**Results for point defects in crystals that contain indium: outward shift of the neighbours, maximum shift of a host atom and defect formation energy**

The table lists 15 point defects in crystals that contain indium with their outward shift of the neighbours, maximum shift of a host atom and defect formation energy, all calculated with PBE in VASP 6.6.1.

```
crystal	crystal structure	defect	mean outward shift of neighbours (Å)	max. shift of a host atom (Å)	defect formation energy (eV)
AlInO3	R3c	Al-on-In antisite, cell of 40 atoms	-0.165	0.23	-3.108
AlGa2InO6	Cm	Al-on-Ga antisite (4-fold site), cell of 30 atoms	-0.077	0.09	-2.566
Al2Ga2InSb5	R3m	Ga-on-Al antisite (site 2 of 2), cell of 30 atoms	-0.003	0.00	0.018
Ga2In3Sb2As3	R3m	In-on-Ga antisite (next to 1 As and 3 Sb), cell of 30 atoms	0.134	0.14	0.227
InCu2Ag3	P-6m2	Cu-on-Ag antisite (next to 12 Ag), cell of 24 atoms	-0.034	0.09	0.389
GaInAg2S4	I-4	Ag vacancy (site 2 of 2), cell of 31 atoms	-0.120	0.13	1.086
InMo6As	Pm-3	In vacancy, cell of 31 atoms	-0.119	0.12	1.326
GaIn3Pt2	P-4m2	In vacancy (site 2 of 3), cell of 23 atoms	0.067	0.13	1.353
GaIn4Sb5	I-4	In-on-Sb antisite (next to 4 In), cell of 30 atoms	-0.015	0.13	1.411
GaInAsP	I2_12_12_1	Ga-on-P antisite, cell of 32 atoms	0.077	0.12	1.739
AlIn3SbP3	Amm2	In-on-Sb antisite, cell of 32 atoms	0.012	0.16	1.968
Sc4InN5	Immm	N vacancy (site 2 of 3), cell of 29 atoms	0.057	0.14	2.200
Ti4AlInN2	P-6m2	Ti vacancy (site 1 of 2), cell of 31 atoms	0.083	0.09	3.355
AlGaIn2N4	P3m1	In vacancy (site 1 of 2), cell of 31 atoms	0.128	0.22	5.619
InAlN2	P3m1	Al vacancy (site 1 of 3), cell of 35 atoms	0.419	0.46	8.293
```

No crystal here has an outward shift of the neighbours above that of the Al vacancy in InAlN2, which is 0.419 Å, and none has one below that of the Al-on-In antisite in AlInO3, which is -0.165 Å. As a tendency, the crystals with the higher defect formation energies are also those with the larger outward shifts of the neighbours, with some exceptions. Compare the In-on-Sb antisite in AlIn3SbP3 and the In-on-Ga antisite in Ga2In3Sb2As3: the defect formation energy is 1.968 eV for the In-on-Sb antisite in AlIn3SbP3 and 0.227 eV for the In-on-Ga antisite in Ga2In3Sb2As3, while the outward shift of the neighbours is 0.012 Å and 0.134 Å. So here the higher defect formation energy goes with the smaller outward shift of the neighbours. The mean outward shift of the neighbours is 0.172 Å for the 4 crystals that contain nitrogen and -0.022 Å for those that do not.